For 16 crystals of three elements, the density and volume per atom below were computed with rev-vdW-DF2 using VASP. The column of mean atomic mass is taken from the formula alone.

| crystal | mean atomic mass (u) | density (g/cm³) | volume per atom (Å³) |
|---|---|---|---|
| Sn2SeS (P2_1/m) | 87 | 5.571 | 25.97 |
| W3Se5S (Cm) | 109 | 8.921 | 20.24 |
| Sn2TeSe (P4mm) | 111 | 6.748 | 27.31 |
| Mn2BiBr (R3m) | 100 | 7.365 | 22.48 |
| GePb5C4 (P3m1) | 116 | 8.994 | 21.36 |
| MgCu3S4 (P4mm) | 43 | 3.924 | 18.15 |
| ZrPt2Se6 (P-3m1) | 106 | 7.913 | 22.27 |
| Nb3WTe8 (Imm2) | 124 | 7.802 | 26.31 |
| PbIBr (R3m) | 138 | 5.868 | 39.05 |
| ReTeS (P-6m2) | 115 | 9.080 | 21.08 |
| Si4GeC3 (P3m1) | 28 | 3.416 | 13.43 |
| Ta2WN3 (R32) | 98 | 15.332 | 10.61 |
| Mo2SeS3 (C2/m) | 61 | 5.476 | 18.55 |
| Cd3GeO4 (Cm) | 59 | 7.037 | 13.98 |
| SiCN2 (Pmn2_1) | 17 | 3.136 | 9.02 |
| NiPO3 (C2/m) | 28 | 4.287 | 10.67 |

Broadly, mean atomic mass and density rise together, so a higher mean atomic mass usually means a higher density. Compare PbIBr and Ta2WN3: the mean atomic mass is 138 u against 98 u, so higher for PbIBr, but the density of PbIBr, 5.868 g/cm³, is lower than the 15.332 g/cm³ of Ta2WN3. The lower density of PbIBr comes from its larger volume per atom, 39.05 Å³ against 10.61 Å³ for Ta2WN3. This outweighs its heavier atoms. At the extremes of density stand Ta2WN3 with 15.332 g/cm³ and SiCN2 with 3.136 g/cm³.